**Electron affinity, band gap and ionisation energy of films with (11-20) faces**

Each of the 12 films with (11-20) faces in the table was calculated with LDA using VASP, and the columns give their electron affinity, band gap and ionisation energy.

```
crystal           crystal structure             film  electron affinity (eV)  band gap (eV)  ionisation energy (eV)
ScGaN2(11-20)                  R-3m            4.6 Å                   3.919           0.18                     4.1
SiSn2C(11-20)                   R3m            3.8 Å                   4.414           0.27                     4.7
CaBe2As2(11-20)               P-3m1            5.7 Å                   3.705           0.68                     4.4
GaSb(11-20)                wurtzite           10.7 Å                   4.079           0.80                     4.9
CdPbTe2(11-20)                 R-3m            4.4 Å                   4.126           0.92                     5.0
Pb3SeS2(11-20)                P-3m1            8.4 Å                   3.713           1.06                     4.8
InAgAsI(11-20)                  R3m            8.6 Å                   4.252           1.23                     5.5
GeSn(11-20)                    R-3m  4.3 Å, H-capped                   3.631           1.44                     5.1
Si(11-20)                  P6_3/mmc  7.6 Å, H-capped                   3.472           1.56                     5.0
GaAlP2(11-20)                  P3m1            9.6 Å                   4.182           1.59                     5.8
MgZn3CdS5(11-20)                R3m            5.8 Å                   3.789           2.46                     6.3
MgSiO3(11-20)                   R-3            9.4 Å                   3.272           3.74                     7.0
```

On the whole, the ionisation energy is higher where the band gap is larger. Si(11-20) and InAgAsI(11-20) show that the rule can fail. The band gap is larger for Si(11-20) (1.56 eV) than for InAgAsI(11-20) (1.23 eV), whereas the ionisation energy is lower for Si(11-20) (5.0 eV) than for InAgAsI(11-20) (5.5 eV). Of the crystals listed, MgSiO3(11-20) has the highest ionisation energy, 7.0 eV, and ScGaN2(11-20) the lowest, 4.1 eV.